The density of states near the Fermi level and work function given below for 9 films that contain silicon come from calculations with PBEsol in VASP 6.6.1.

| crystal | crystal structure | film | DOS within 0.2 eV of the Fermi level (states/eV per atom) | work function (eV) |
|---|---|---|---|---|
| LaRu3SiSb(11-20) | P-6m2 | 8.6 Å | 1.071 | 4.04 |
| HfCoSi(110) | half-Heusler | 10.1 Å | 0.894 | 3.98 |
| VW2Si6(010) | C2/m | 6.7 Å | 0.881 | 4.35 |
| TiPtSi2(010) | Pmn2_1 | 5.5 Å | 0.814 | 4.15 |
| Ti2Pt6Si3Ge(100) | – | 7 Å, Ti at the surface | 0.526 | 4.60 |
| CoPtSi2(100) | Pmn2_1 | 5.1 Å | 0.511 | 4.87 |
| ZnSiSbAs(11-20) | R3m | 6.1 Å | 0.449 | 5.00 |
| Si3Ge2C(100) | I-4m2 | 5.4 Å | 0.424 | 4.98 |
| CoNi2Si6(11-20) | P-3m1 | 7.6 Å | 0.272 | 4.95 |

Across the table, the work function ranges from 3.98 eV for HfCoSi(110) to 5.00 eV for ZnSiSbAs(11-20). As a rule, though not in every case, the crystals with a higher density of states near the Fermi level are those with a smaller work function. ZnSiSbAs(11-20) and CoNi2Si6(11-20) run against this tendency. Although the density of states near the Fermi level of ZnSiSbAs(11-20) is higher, 0.449 states/eV per atom as against 0.272 states/eV per atom, its work function (5.00 eV) is larger than that of CoNi2Si6(11-20) (4.95 eV).